Films that contain antimony: density of states near the Fermi level and work function

For 10 films that contain antimony we computed the density of states near the Fermi level and work function at the HSE06 level in the unnamed plane-wave code. The results are given in the following table. The geometries come from an earlier relaxation with r2SCAN.

| crystal | crystal structure | film | DOS within 0.2 eV of the Fermi level (states/eV per atom) | work function (eV) |
|---|---|---|---|---|
| La2SbTe3(100) | P4/nmm | 4.4 Å | 0.392 | 5.376 |
| Sb3Te2(11-20) | R-3m | 10.5 Å | 0.292 | 4.849 |
| InAu3Sb2(110) | I4/mmm | 5.6 Å | 0.485 | 4.489 |
| In3SbTe2(100) | Immm | 8.6 Å | 0.224 | 4.482 |
| MnRhSb(110) | half-Heusler | 4.2 Å | 0.403 | 4.226 |
| Ti5AlSb2(101) | I4/mcm | 6.9 Å | 0.580 | 3.768 |
| Zr2Sb(100) | I4/mmm | 4.1 Å | 0.982 | 3.584 |
| Zr6ZnSb2(10-10) | P-62m | 19.8 Å | 0.572 | 3.571 |
| YScSb(100) | P4/nmm | 10.7 Å | 0.771 | 3.559 |
| Sc2Sb(101) | P4/nmm | 14.7 Å | 0.717 | 2.734 |

The work function and the density of states near the Fermi level mostly move in opposite directions here. A crystal with a larger work function usually has a lower density of states near the Fermi level. The trend does not hold for La2SbTe3(100) and In3SbTe2(100). The work function is 5.376 eV for La2SbTe3(100) and 4.482 eV for In3SbTe2(100), while the density of states near the Fermi level is 0.392 states/eV per atom for La2SbTe3(100), which is higher than the 0.224 states/eV per atom of In3SbTe2(100). The largest work function in the table belongs to La2SbTe3(100) (5.376 eV), and the smallest to Sc2Sb(101) (2.734 eV). With work functions of 3.584 eV and 3.571 eV, Zr2Sb(100) and Zr6ZnSb2(10-10) are almost level, but the density of states near the Fermi level separates them clearly: 0.982 states/eV per atom against 0.572 states/eV per atom. The mean work function is 4.902 eV for the group of 3 crystals that contain tellurium, against 3.704 eV outside that group.